**Exercise on point defects in crystals that contain titanium: distance to the site's neighbours, change in volume per atom and density of states near the Fermi level**

Using VASP at the SCAN level, we computed the distance to the site's neighbours, change in volume per atom and density of states near the Fermi level of 12 point defects in crystals that contain titanium. The table collects these results.

```
crystal     crystal structure                                             defect  mean distance to neighbours (Å)  change in volume (%)  DOS within 0.4 eV of the Fermi level (states/eV per atom)
Ti5Al2C3                 R-3m                                             20% Nb                           2.2540                 2.092                                                       0.34
Hf2TiC2N                 I4mm                         Mo-doped, cell of 30 atoms                           2.2757                −0.949                                                       0.20
TiB                      Pnma                                             25% Hf                           2.4573                 5.339                                                       0.50
Ti2TaCo9               P4/mmm                                           11.1% Al                           2.5979                 3.365                                                       0.76
TiW                      Cmmm                                             25% Hf                           2.7568                 2.792                                                       1.16
ZrTi2TaSi8               Pmm2                                           12.5% Sb                           2.6959                 6.589                                                       0.44
Ti3CoRuMo                P4mm  16.7% Ta, +0.5% biaxial strain in the (001) plane                           2.7071                 0.435                                                       0.61
TiAlCu2               Heusler                                              25% V                           2.5953                −0.244                                                       0.42
TiSb2                  I4/mcm                         As-doped, cell of 24 atoms                           2.8203                −1.254                                                       0.38
Ti3CN2                  P-3m1                         Cl-doped, cell of 24 atoms                           2.3865                 5.074                                                       0.36
Hf2Ti3C2N3             I4/mmm                                              25% P                           2.3276                 5.693                                                       0.37
TiTaSi2                 P-6m2                                             25% Zr                           2.8385                 2.809                                                       0.46
```

Of the crystals in the table, TiTaSi2 with 25% Zr has the largest distance to the site's neighbours, 2.8385 Å, and Ti5Al2C3 with 20% Nb has the smallest, 2.2540 Å. In most cases, the crystal with the larger distance to the site's neighbours also has the higher density of states near the Fermi level. As-doped TiSb2 and TiB with 25% Hf go against this. The distance to the site's neighbours is larger for As-doped TiSb2 (2.8203 Å) than for TiB with 25% Hf (2.4573 Å), whereas the density of states near the Fermi level of As-doped TiSb2, 0.38 states/eV per atom, is lower than that of TiB with 25% Hf, 0.50 states/eV per atom. One more exception: the distance to the site's neighbours is larger for TiTaSi2 with 25% Zr (2.8385 Å) than for Ti2TaCo9 with 11.1% Al (2.5979 Å), but the density of states near the Fermi level of TiTaSi2 with 25% Zr, 0.46 states/eV per atom, is lower than the 0.76 states/eV per atom found for Ti2TaCo9 with 11.1% Al. Averaged over the 4 crystals that contain carbon, the distance to the site's neighbours is 2.3110 Å. For the remaining crystals the average is 2.6836 Å.